## Crystals of space group P-6m2 that contain bismuth compared by band gaps

The table below gives the band gaps of 8 crystals of space group P-6m2 that contain bismuth, calculated with r2SCAN in the unnamed code. Before these calculations, the structures had been relaxed with PBE, which is not the method used for the values here. The mean atomic mass in the table is not a calculated result. It follows directly from the chemical formula.

```
crystal  mean atomic mass (u)  band gap (eV)
Cd2Bi                  144.60          0.000
Cd2BiBr                128.43          0.000
In6BiSb                127.46          0.000
Cu2BiBr                103.99          0.000
Ca2BiBr                 92.26          0.431
K6BiSb                  70.67          0.521
Na6BiSb                 58.59          0.500
Li6BiSb                 46.55          0.781
```

Do not expect every group to give a clean trend: in Li6BiSb 0.781 eV, Na6BiSb 0.500 eV, K6BiSb 0.521 eV the band gap does not rise or fall throughout. In most cases, going to a crystal with a higher mean atomic mass brings a smaller band gap. K6BiSb and Na6BiSb run against this: K6BiSb has the higher mean atomic mass (70.67 u against 58.59 u), yet its band gap is larger (0.521 eV against 0.500 eV). It helps to group the crystals. Those that contain antimony, 4 in all, have a mean band gap of 0.451 eV, while the others come to 0.108 eV.